The table below lists the maximum shift of a host atom and defect formation energy of 7 point defects in crystals that contain cobalt. All values were calculated with SevenNet-l3i5 using SevenNet 0.13.0.

| crystal | crystal structure | defect | max. shift of a host atom (Å) | defect formation energy (eV) |
|---|---|---|---|---|
| CoNiSi4 | C2/m | Si interstitial, cell of 37 atoms | 0.37 | 3.0 |
| CoAs2 | P2_1/c | As-on-Co antisite, cell of 36 atoms | 0.31 | 2.3 |
| Co2Ni3PtSi6 | Pm | Co-on-Si antisite (site 2 of 6), cell of 24 atoms | 0.25 | 0.6 |
| CoPt3Si2Ge2 | Pm | Co-on-Si antisite (6-fold site), cell of 32 atoms | 0.24 | 1.8 |
| EuAl9Co2 | P6/mmm | Co vacancy, cell of 23 atoms | 0.13 | 2.1 |
| CoS2 | Pa-3 | Co-on-S antisite, cell of 24 atoms | 0.11 | 1.0 |
| FeCo | CsCl type | Co-on-Fe antisite, cell of 32 atoms | 0.05 | 0.2 |

If we compare the defect formation energy with the maximum shift of a host atom, we see a general tendency for a higher defect formation energy to come with a larger maximum shift of a host atom. The tendency is not without exceptions. Compare the Co vacancy in EuAl9Co2 with the Co-on-Si antisite in Co2Ni3PtSi6: the defect formation energy of the Co vacancy in EuAl9Co2, 2.1 eV, is higher than the 0.6 eV of the Co-on-Si antisite in Co2Ni3PtSi6, and yet the maximum shift of a host atom of the Co vacancy in EuAl9Co2, 0.13 Å, is smaller than that of the Co-on-Si antisite in Co2Ni3PtSi6, 0.25 Å. The defect formation energy of the Si interstitial in CoNiSi4, 3.0 eV, is the highest in the table, while that of the Co-on-Fe antisite in FeCo, 0.2 eV, is the lowest. Each defect is neutral, and its energy is calculated for an exchange of atoms with the pure elements.